### Crystals that contain technetium: mean nearest-neighbour distance and longitudinal speed of sound

The table below lists the mean nearest-neighbour distance and longitudinal speed of sound of 9 crystals that contain technetium, as calculated with MACE-MPA-0 in MACE.

| crystal | structure | mean nearest-neighbour distance (Å) | longitudinal speed of sound (km/s) |
|---|---|---|---|
| Ag2ReTcO8 | I-4 | 1.88 | 2.61 |
| Co3Tc | Imm2 | 2.50 | 6.23 |
| Co3Tc | Cu3Au type | 2.54 | 6.01 |
| CoTc | C2/m | 2.54 | 6.30 |
| TcW3 | Pm-3n | 2.56 | 5.35 |
| Ni3Tc | Cu3Au type | 2.57 | 5.53 |
| CoTc3 | Imm2 | 2.60 | 6.29 |
| CoTc3 | Cu3Au type | 2.67 | 6.62 |
| NiTc3 | Cu3Au type | 2.67 | 6.57 |

For most entries, a higher longitudinal speed of sound is accompanied by a larger mean nearest-neighbour distance. Co3Tc (Imm2) and TcW3 run against this tendency. Although Co3Tc (Imm2) has the higher longitudinal speed of sound (6.23 km/s, compared with 5.35 km/s for TcW3), its mean nearest-neighbour distance of 2.50 Å is smaller than the 2.56 Å of TcW3.